Computed density of states near the Fermi level and Fermi velocity in a set of crystals of space group P4/mmm

For 7 crystals of space group P4/mmm, the density of states near the Fermi level and Fermi velocity were calculated with PW91, using Elk. The results are given in the following table. Structural relaxation had been carried out earlier with PBEsol, not with the method of these calculations. Mean atomic masses follow from the formulas alone and are not part of the computed results.

| crystal | DOS within 0.2 eV of the Fermi level (states/eV per atom) | mean atomic mass (u) | mean Fermi velocity (×10⁵ m/s) |
|---|---|---|---|
| NbVN2 | 0.719 | 42.97 | 4.760 |
| NbMoN2 | 0.627 | 54.22 | 5.298 |
| Nb3W | 1.084 | 115.64 | 5.602 |
| HfWC2 | 0.351 | 96.59 | 7.713 |
| ScBN2 | 0.162 | 20.95 | 4.671 |
| HfMoC2 | 0.398 | 74.62 | 6.631 |
| HfTaC2 | 0.268 | 95.87 | 7.907 |

As a tendency, the crystals whose Fermi velocity is higher also show a higher mean atomic mass. One departure from this concerns HfTaC2 and Nb3W. Although the Fermi velocity of HfTaC2 is higher, at 7.907 ×10⁵ m/s against 5.602 ×10⁵ m/s, its mean atomic mass is lower, at 95.87 u against 115.64 u.

Of the crystals listed, 3 contain carbon. Their mean Fermi velocity is 7.417 ×10⁵ m/s, while that of the others is 5.083 ×10⁵ m/s. Among these crystals the Fermi velocity is highest for HfTaC2 (7.907 ×10⁵ m/s) and lowest for ScBN2 (4.671 ×10⁵ m/s).